Computed mean nearest-neighbour distance and density for crystals with the wurtzite structure that contain sulfur

For this table we took 8 crystals with the wurtzite structure that contain sulfur and ran MACE-MPA-0 calculations in MACE 0.3.16 to get their mean nearest-neighbour distance and density. Mean atomic mass was taken straight from the formula rather than from the calculations.

```
crystal  mean atomic mass (u)  mean nearest-neighbour distance (Å)  density (g/cm³)
ZnS                      48.7                                 2.36             3.99
BeS                      20.5                                 2.12             2.32
MnS                      43.5                                 2.46             3.14
MgS                      28.2                                 2.47             2.02
CdS                      72.2                                 2.57             4.56
HgS                     116.3                                 2.60             7.11
TiS                      40.0                                 2.36             3.49
InS                      73.4                                 2.66             4.35
```

For density, the range ran from 2.02 g/cm³ for MgS up to 7.11 g/cm³ for HgS. When we lined up mean atomic mass against density, the crystals with a higher mean atomic mass mostly had a higher density too, though not in every case.

An exception we marked was MnS. Its mean atomic mass of 43.5 u was higher than the 40.0 u of TiS, but its density of 3.14 g/cm³ came out lower than the 3.49 g/cm³ of TiS. Although MnS had the heavier atoms, it was the less dense of the two. Its volume per atom was 23.03 Å³, while that of TiS was 19.03 Å³, and that accounted for the difference. Swapping one element for the next one down its group, as in ZnS 3.99 g/cm³, CdS 4.56 g/cm³, HgS 7.11 g/cm³, raised the density at each step.